# The Debye temperature, elastic constant C13 and density of selected crystals of space group R-3m, as calculated

For 17 crystals of space group R-3m, we report the Debye temperature, elastic constant C13 and density as obtained from calculations with PBEsol, run in the unnamed code.

\begin{tabular}{lrrr}
\hline
crystal & elastic Debye temperature (K) & C13 (GPa) & density (g/cm³) \\
\hline
TiW4 & 354.71 & 204.89 & 16.722 \\
Lu4Zn2CuIr & 244.60 & 56.32 & 11.764 \\
TiW2B6 & 683.48 & 204.59 & 10.350 \\
AlGaAu2O4 & 381.18 & 111.78 & 10.004 \\
Ti2Ta2VC5 & 736.19 & 176.95 & 9.345 \\
Pb8Te4SeS3 & 200.57 & 39.63 & 8.196 \\
AlIn3N4 & 555.22 & 97.03 & 7.723 \\
GaInSb2 & 172.12 & 56.60 & 7.035 \\
Ba3Ta2O8 & 252.71 & 64.37 & 6.752 \\
YZrN2 & 681.14 & 125.88 & 6.726 \\
Cs2Pb2O3 & 164.09 & 3.91 & 6.460 \\
Sn2TeSe & 237.24 & 39.05 & 6.444 \\
CoNi2IrSi8 & 456.98 & 117.32 & 6.121 \\
Ge8Te4SeS3 & 322.94 & 41.62 & 5.819 \\
Mg2Ni3N & 462.21 & 85.36 & 5.802 \\
NaAsSe2 & 282.86 & 25.99 & 4.695 \\
Cs4ZrGeCl12 & 140.44 & 6.41 & 3.418 \\
\hline
\end{tabular}

As a rule, though not without exceptions, the crystals whose elastic constant C13 is higher are also those whose Debye temperature is higher. Set against NaAsSe2, GaInSb2 breaks the pattern: with 56.60 GPa its elastic constant C13 is higher than the 25.99 GPa of NaAsSe2, but with 172.12 K its Debye temperature is lower than the 282.86 K of NaAsSe2. Averaged over the 3 crystals that contain titanium, the elastic constant C13 is 195.48 GPa. For the remaining crystals the mean is 62.23 GPa. Of all entries, TiW4 has the highest elastic constant C13, at 204.89 GPa, while Cs2Pb2O3 has the lowest elastic constant C13, at 3.91 GPa. With elastic constants C13 of 204.89 GPa and 204.59 GPa, TiW4 and TiW2B6 are almost alike in this respect, yet their Debye temperatures differ clearly, at 354.71 K and 683.48 K.